## Summary of surface energy, electron affinity, minimum direct gap and mean nearest-neighbour distance for films that contain silver

Below are 11 films that contain silver. Their surface energy, electron affinity, minimum direct gap and mean nearest-neighbour distance were calculated using r2SCAN as implemented in the unnamed plane-wave code.

\begin{tabular}{lrrrrrr}
\hline
crystal & crystal structure & film & surface energy (J/m²) & electron affinity (eV) & minimum direct gap (eV) & mean nearest-neighbour distance (Å) \\
\hline
Cd2Ag3BiO6(010) & C2/m & 5.1 Å & 0.7 & 4.72 & 0.43 & 2.0923 \\
InAg2BS4(100) & I-4 & 5.5 Å & 0.5 & 4.28 & 1.31 & 2.1262 \\
LiAgCl2(10-10) & R-3m & 7.5 Å & 0.3 & 3.83 & 2.76 & 2.4407 \\
AgCl(001) & rock salt & 16.6 Å & 0.2 & 4.15 & 2.74 & 2.7498 \\
KAgSiO3(001) & C2/c & 10.0 Å & -0.1 & 1.53 & 2.67 & 1.8618 \\
KAgSb2S4(100) & C2 & 10.2 Å & 0.2 & 3.46 & 1.70 & 2.5311 \\
SrAgBiSe3(010) & P2\_1/m & 10.4 Å & 0.5 & 3.88 & 1.72 & 2.7445 \\
Ag2HgSiTe4(100) & I-42m & 12.6 Å & 0.3 & 4.55 & 1.16 & 2.6057 \\
Ag2S(100) & P4\_32\_12 & 4.5 Å & 0.4 & 4.30 & 0.80 & 2.4890 \\
AgIO4(001) & I4\_1/a & 5.8 Å & 0.3 & 6.30 & 1.45 & 1.8904 \\
BaTiAg2S4(010) & I222 & 3.5 Å & 0.3 & 4.01 & 2.14 & 2.4276 \\
\hline
\end{tabular}

In most cases a crystal with a larger minimum direct gap has a smaller electron affinity. Not every pair fits. AgCl(001) has a minimum direct gap of 2.74 eV and KAgSb2S4(100) one of 1.70 eV, yet the electron affinity of AgCl(001) (4.15 eV) is larger than that of KAgSb2S4(100) (3.46 eV). A second case of this kind involves AgIO4(001) and Ag2S(100): with a minimum direct gap of 1.45 eV against 0.80 eV, AgIO4(001) has the larger minimum direct gap of the two, but an electron affinity of 6.30 eV, which is larger than the 4.30 eV found for Ag2S(100). Of these crystals, LiAgCl2(10-10) has the largest minimum direct gap, at 2.76 eV, whilst Cd2Ag3BiO6(010) has the smallest minimum direct gap, at 0.43 eV.